**Density and formation energy of crystals that contain zirconium**

Here we have 14 crystals that contain zirconium, and for each one the density and formation energy were calculated with MACE-MPA-0, using MACE.

\begin{tabular}{lrrr}
\hline
crystal & structure & density (g/cm³) & formation energy (eV/atom) \\
\hline
Zr3HfSe8 & P4/mmm & 6.323 & -1.03 \\
Zr2HfTiN2 & Amm2 & 7.989 & -1.25 \\
ZrIn & P4/nmm & 7.381 & -0.14 \\
Sr3Zr2Te3S4 & I4mm & 4.233 & -1.42 \\
ZrTiSi4 & Amm2 & 4.483 & -0.60 \\
Zr2HfO & C2/c & 8.701 & -1.43 \\
Zr3HfO8 & P2 & 6.245 & -3.55 \\
Ca3Zr2HfO9 & P-3m1 & 4.821 & -3.29 \\
KYZr2O6 & P4/mmm & 4.737 & -3.17 \\
ZrMoS2 & Pmm2 & 6.520 & -0.92 \\
ZrSnPb2O6 & Pmm2 & 8.118 & -2.05 \\
Zr3CrN4 & R-3m & 7.020 & -1.37 \\
ZrTi2GeO8 & I-4m2 & 4.447 & -2.66 \\
ZrIn2SnO6 & R32 & 6.440 & -1.88 \\
\hline
\end{tabular}

In this table the formation energy and the density don't show any clear relation to each other.